The following table gathers 12 crystals that contain nitrogen. For each of them, the volume per atom and Young's modulus were obtained by calculation with PET-OMAD-S in UPET.

```
crystal	volume per atom (Å³)	Young's modulus (GPa)
GaInN2 (Pmc2_1)	13.3	186.16
Nb3CN2 (C2/m)	10.7	343.14
MgZnW2N4 (Imm2)	9.7	378.36
Os2P2NCl (Pc)	13.7	306.00
SiGeSn2N4 (Pmc2_1)	13.2	196.83
Nb4C4N (Cm)	11.7	407.67
YAlN2 (Ima2)	14.0	87.77
Y2ScAl8InN12 (Cm)	12.0	205.66
Ba2BrN (R-3m)	28.5	44.67
HfNb7N8 (Cmmm)	10.6	354.76
AlIn5As2N4 (Cm)	18.2	105.23
HfWN2 (Cm)	10.8	423.86
```

Of all the crystals in the table, HfWN2 has the highest Young's modulus, 423.86 GPa, and Ba2BrN the lowest, 44.67 GPa. As a broad tendency, the crystals with the larger volume per atom are those with the lower Young's modulus, but the tendency admits exceptions. The tendency does not hold for Os2P2NCl and SiGeSn2N4. Here the crystal with the larger volume per atom, Os2P2NCl (13.7 Å³ against 13.2 Å³), has the higher Young's modulus: 306.00 GPa against 196.83 GPa. The comparison of Nb4C4N with Nb3CN2 likewise runs against the trend. The volume per atom of Nb4C4N is larger (11.7 Å³ versus 10.7 Å³), but its Young's modulus of 407.67 GPa is higher than the 343.14 GPa of Nb3CN2. The 3 crystals that contain aluminium have a mean Young's modulus of 132.89 GPa, the others one of 293.49 GPa. A word of caution is in order: the calculations do not establish that each of these crystals can be made, and some of them exist only on paper.